## Fermi velocity and density of states near the Fermi level of crystals of space group P3m1 that contain nitrogen from calculation

We calculated the Fermi velocity and density of states near the Fermi level of 7 crystals of space group P3m1 that contain nitrogen using LDA as implemented in GPAW, and the results are collected in the following table. Unlike the other columns, the mean atomic mass was obtained from the formula rather than from the calculations.

| crystal | mean Fermi velocity (×10⁵ m/s) | DOS within 0.2 eV of the Fermi level (states/eV per atom) | mean atomic mass (u) |
|---|---|---|---|
| ZrMoCN | 3.746 | 0.379 | 53.30 |
| NbVCN | 3.689 | 0.490 | 42.47 |
| TiWCN | 2.385 | 0.543 | 64.43 |
| GaBAsN | 10.273 | 0.217 | 42.37 |
| TiMoCN | 3.146 | 0.493 | 42.46 |
| TaNbN2 | 3.404 | 0.249 | 75.47 |
| B2SbN | 4.192 | 0.228 | 39.35 |

- The Fermi velocity ranges from 2.385 ×10⁵ m/s for TiWCN to 10.273 ×10⁵ m/s for GaBAsN.
- The density of states near the Fermi level tends to decrease as the Fermi velocity increases, so that crystals whose Fermi velocity is higher mostly show a lower density of states near the Fermi level.
- This trend does not hold for every pair, however. Of ZrMoCN and TaNbN2, ZrMoCN has the higher Fermi velocity (3.746 ×10⁵ m/s against 3.404 ×10⁵ m/s), yet its density of states near the Fermi level (0.379 states/eV per atom) is higher than that of TaNbN2 (0.249 states/eV per atom).
- For the 4 crystals that contain carbon, the mean Fermi velocity amounts to 3.241 ×10⁵ m/s, whereas the other crystals have a mean of 5.956 ×10⁵ m/s.